### Gap between filled and empty levels and defect formation energy of point defects in crystals that contain selenium from calculation

Listed below are 11 point defects in crystals that contain selenium, each with its gap between filled and empty levels and defect formation energy as calculated with PBE in GPAW 26.7.0.

```
crystal	crystal structure	defect	gap between filled and empty levels (eV)	defect formation energy (eV)
Mg2SeS	R-3m	Se-on-S antisite, cell of 28 atoms	1.958	0.422
Cd2TeSe	R3m	Te vacancy, −1.2% biaxial strain in the (0001) plane, cell of 27 atoms	0.906	1.877
BiSbTe2Se	–	Bi-on-Sb antisite, sheet, cell of 20 atoms	0.759	-0.280
Cd2SeS	P3m1	Se interstitial, cell of 37 atoms	0.439	1.464
GaAuGeSe4	I-4	Ge-on-Se antisite, cell of 35 atoms	0.354	1.535
CuBiSeO	P4/nmm	Se vacancy, cell of 31 atoms	0.146	2.215
Sb2TeSe2	–	Sb vacancy (next to 6 Se), sheet, cell of 34 atoms	0.000	1.693
Ga2SeS	–	Ga-on-Se antisite, sheet, cell of 36 atoms	0.000	3.186
InAuSe2	–	Au-on-Se antisite (4-fold site), sheet, cell of 36 atoms	0.000	2.107
CsAuSe	Cmcm	Cs vacancy, cell of 23 atoms	0.000	2.525
MgCd2Te2Se	P3m1	Mg vacancy, cell of 23 atoms	0.000	3.904
```

At the top of the range in defect formation energy stands the Mg vacancy in MgCd2Te2Se with 3.904 eV, while the Bi-on-Sb antisite in BiSbTe2Se, with −0.280 eV, sits at the bottom. As a rule, the gap between filled and empty levels tends to be smaller where the defect formation energy is higher. An exception appears with the Se vacancy in CuBiSeO and the Sb vacancy in Sb2TeSe2. Although the Se vacancy in CuBiSeO has the higher defect formation energy (2.215 eV against 1.693 eV), its gap between filled and empty levels of 0.146 eV is larger than the 0.000 eV of the Sb vacancy in Sb2TeSe2. The energies listed are for neutral defects, with atoms exchanged with the pure elements.